# Calculated formation energy and lattice parameter a of crystals of space group Fmm2 that contain antimony

This table summarises the formation energy and lattice parameter a of 10 crystals of space group Fmm2 that contain antimony. The values are not measured but were calculated with PET-OMat-S in UPET.

```
crystal	formation energy (eV/atom)	a (Å)
Ag12SnSb3	0.01	9.8140
In8Sb7As	-0.12	9.3136
Li2Ag2Sn2SbAs3	-0.19	8.9672
Al2In2Sb3As	-0.16	8.9023
Al2Ga2Sb3As	-0.20	8.6546
AlGa3Sb2As2	-0.23	8.4657
Al3GaSb2As2	-0.26	8.4515
Al2B2SbP3	-0.08	7.1542
In2B2SbP3	0.13	6.5796
Sc2B2SbP3	-0.19	6.4381
```

- The formation energy ranges from -0.26 eV/atom for Al3GaSb2As2 to 0.13 eV/atom for In2B2SbP3.
- In these data, knowledge of the lattice parameter a gives little indication of the formation energy.
- The 6 crystals that contain arsenic have a mean formation energy of -0.19 eV/atom, compared with -0.03 eV/atom for the remainder.